We calculated the maximum atomic spin moment and distance to the site's neighbours of 9 point defects in crystals that contain selenium with r2SCAN+D3(BJ), using VASP. The results are collected in the table.

| crystal | crystal structure | defect | max. spin moment of an atom (μB) | mean distance to neighbours (Å) |
|---|---|---|---|---|
| SbSeI | Pnma | 8.33% Te | 0.389 | 2.96 |
| W4TeSe4S3 | P3m1 | Bi-doped, cell of 36 atoms | 0.176 | 2.88 |
| WMoSe4 | Pmmn | 6.25% Bi | 0.133 | 2.86 |
| W2SeS3 | P3m1 | Sb-doped, cell of 36 atoms | 0.126 | 2.79 |
| Sb2Se3 | Pnma | Ti-doped, cell of 40 atoms | 0.866 | 2.64 |
| Sn3Se4S2 | P-3m1 | 12.5% P | 0.275 | 2.59 |
| Hf2Se3S | P3m1 | Nb-doped, cell of 24 atoms | 0.663 | 2.57 |
| ZrHf3Se3S5 | Cm | V-doped, cell of 24 atoms | 1.362 | 2.49 |
| WMoSeS3 | Cm | Fe-doped, cell of 24 atoms | 2.380 | 2.37 |

The maximum atomic spin moment was largest for Fe-doped WMoSeS3 (2.380 μB) and smallest for Sb-doped W2SeS3 (0.126 μB). As a tendency, a larger distance to the site's neighbours went with a smaller maximum atomic spin moment in this table. An exception to this was found in SbSeI with 8.33% Te compared with Sb-doped W2SeS3: 2.96 Å against 2.79 Å for the distance to the site's neighbours, which is larger for SbSeI with 8.33% Te, but 0.389 μB against 0.126 μB for the maximum atomic spin moment, which is larger for SbSeI with 8.33% Te.